This table holds calculated density and volume per atom for 7 crystals of space group Imm2. The method is PET-OMat-S, and the program is UPET 0.3.1. The column with the mean atomic mass needs no calculation. The formula fixes it. Some of these crystals exist only on paper, and calculations like these do not tell whether all of them can be made.

| crystal | density (g/cm³) | volume per atom (Å³) | mean atomic mass (u) |
|---|---|---|---|
| Al3AsPN | 3.186 | 17.45 | 33 |
| Si3Ge | 3.079 | 21.15 | 39 |
| Ta2Nb2WC5 | 11.778 | 11.16 | 79 |
| La2Al2GaAs | 5.509 | 23.93 | 79 |
| In3SbN2 | 6.517 | 20.99 | 82 |
| VNiPt | 12.879 | 13.10 | 102 |
| CoAgIr | 13.434 | 14.79 | 120 |

The volume per atom ranges from 11.16 Å³ for Ta2Nb2WC5 up to 23.93 Å³ for La2Al2GaAs. Crystals with a higher density mostly have a smaller volume per atom. Ta2Nb2WC5 and CoAgIr are one counterexample. The density of CoAgIr (13.434 g/cm³) is higher than that of Ta2Nb2WC5 (11.778 g/cm³), but the volume per atom of CoAgIr (14.79 Å³) is larger than that of Ta2Nb2WC5 (11.16 Å³). The larger volume per atom of CoAgIr would lower its density, but its atoms are heavier, 120 u on average against 79 u for Ta2Nb2WC5. Since density is mean atomic mass over volume per atom, that is enough to make CoAgIr the denser crystal.